## How crystals that contain selenium compare in density, formation energy, bulk modulus and maximum zone-centre phonon frequency without LO shift

For 19 crystals that contain selenium, we calculated the density, formation energy, bulk modulus and maximum zone-centre phonon frequency without LO shift. The calculations used PET-MAD-S 1.6 and were carried out in UPET 0.3.1.

| crystal | structure | density (g/cm³) | formation energy (eV/atom) | bulk modulus (GPa) | max. phonon at Γ, no LO shift (cm⁻¹) |
|---|---|---|---|---|---|
| CdSnTeSe | P3m1 | 5.31 | -0.3903 | 32.3 | 152.4 |
| GaIn6Te6Se | R3m | 6.55 | -0.3947 | 37.9 | 128.3 |
| Au2SnSe3 | Imm2 | 7.70 | -0.1007 | 39.5 | 229.0 |
| Zn3Cd3Te5Se | P3m1 | 5.62 | -0.5832 | 42.8 | 216.4 |
| GeSn2Te2Se | P-3m1 | 6.19 | -0.2302 | 43.0 | 152.6 |
| Sn6Te3Se2S | C2/m | 6.05 | -0.3359 | 43.3 | 147.0 |
| Hf2Pt2SeS7 | Cm | 6.65 | -1.0331 | 43.5 | 336.4 |
| MgHg4Se5 | I-4m2 | 6.98 | -0.4950 | 46.2 | 284.7 |
| Ba4ScNbSe8 | C2/m | 5.11 | -1.9416 | 46.9 | 290.2 |
| Cd3TeSeS | Cm | 5.39 | -0.7067 | 47.0 | 259.6 |
| Cd4TeSe2S | Cm | 5.42 | -0.7201 | 47.0 | 258.3 |
| Zn4Te3Se | R3m | 5.55 | -0.6445 | 49.6 | 217.4 |
| Mg3PbTe2Se2 | R3m | 5.64 | -1.0266 | 51.1 | 288.4 |
| Zn2InAgSe4 | Pm | 5.49 | -0.6519 | 51.9 | 237.0 |
| MgHg3SeS3 | Pm | 6.36 | -0.5690 | 52.5 | 329.6 |
| Zn4TeSe2S | Pm | 5.15 | -0.7991 | 59.2 | 281.6 |
| MgGeSeS | R3m | 4.19 | -0.8438 | 61.6 | 266.2 |
| Cu2SeS | P3m1 | 5.32 | -0.2408 | 85.4 | 317.4 |
| Cu5SeS4 | R3m | 4.90 | -0.2761 | 90.0 | 332.8 |

Cu5SeS4 has the highest bulk modulus in the table. The lowest belongs to CdSnTeSe. There is a clear tendency here. The bulk modulus is usually higher when the maximum zone-centre phonon frequency without LO shift is higher. Compare Hf2Pt2SeS7 with MgGeSeS. The maximum zone-centre phonon frequency without LO shift is 336.4 cm⁻¹ for Hf2Pt2SeS7 and 266.2 cm⁻¹ for MgGeSeS. The bulk modulus is 43.5 GPa for Hf2Pt2SeS7 and 61.6 GPa for MgGeSeS. So Hf2Pt2SeS7 has the higher maximum zone-centre phonon frequency without LO shift but the lower bulk modulus. A similar case involves MgHg4Se5 and Zn2InAgSe4. Here MgHg4Se5 has the higher maximum zone-centre phonon frequency without LO shift of the two, 284.7 cm⁻¹ compared with 237.0 cm⁻¹. But its bulk modulus, 46.2 GPa, is lower than the 51.9 GPa found for Zn2InAgSe4. Take MgHg3SeS3 and Cu5SeS4. Their maximum zone-centre phonon frequency without LO shift is almost equal, at 329.6 cm⁻¹ and 332.8 cm⁻¹. Yet the bulk modulus is 52.5 GPa for one and 90.0 GPa for the other. Split the table in two. The 9 crystals that contain sulfur average 58.8 GPa in bulk modulus, and the remaining ones average 44.1 GPa.